Density of states near the Fermi level and work function for a set of films with (110) faces

The following 7 films with (110) faces were calculated with LDA in SIESTA 5.4.2, and the table gives their density of states near the Fermi level and work function. Geometry relaxation had been carried out with r2SCAN and was not repeated here.

```
crystal	crystal structure	film	DOS within 0.2 eV of the Fermi level (states/eV per atom)	work function (eV)
ScAg(110)	CsCl type	9.6 Å	1.10	3.3
TiAlRu2(110)	P4/mmm	8.5 Å	0.67	4.6
TiNbAl2Ru(110)	I4mm	6.5 Å	0.62	4.2
ZrAu2(110)	I4/mmm	10.0 Å	0.51	4.5
NiPdSi2(110)	Pmm2	6.8 Å	0.33	5.0
Si3C(110)	Imm2	16.1 Å	0.16	4.6
Y4HfN5(110)	I4/m	21.3 Å	0.15	1.3
```

In these data the density of states near the Fermi level is not a useful indicator of the work function. In this table the density of states near the Fermi level is highest for ScAg(110) and lowest for Y4HfN5(110), with values of 1.10 states/eV per atom and 0.15 states/eV per atom.